Calculated with LDA in CP2K, the maximum atomic spin moment and work function of 9 films that contain germanium are collected in the table below. Structures used here had been relaxed beforehand with PBE.

```
crystal         crystal structure   film  max. spin moment of an atom (μB)  work function (eV)
CrGeTe2(10-10)              P-3m1  3.6 Å                               4.2                 5.0
Co3Ge2(11-20)               P-6m2  3.9 Å                               1.4                 4.7
FeGe(10-10)                P6/mmm  5.7 Å                               2.4                 4.3
MnNiGe(11-20)            P6_3/mmc  4.1 Å                               3.6                 4.6
TiVGe4(110)                  F222  8.6 Å                               1.8                 4.1
Fe2SiGe(100)                 P2_1  4.6 Å                               2.2                 4.6
MnNi2Ge(110)              Heusler  8.2 Å                               4.2                 4.5
Fe3Ge(111)             Cu3Au type  4.2 Å                               2.5                 4.6
Mn2FeGe(100)                 Ama2  4.2 Å                               3.5                 4.2
```

Of the crystals in the table, 3 contain manganese. Their mean maximum atomic spin moment is 3.8 μB, compared with 2.4 μB for the remainder. Across these crystals, work function shows no clear dependence on maximum atomic spin moment.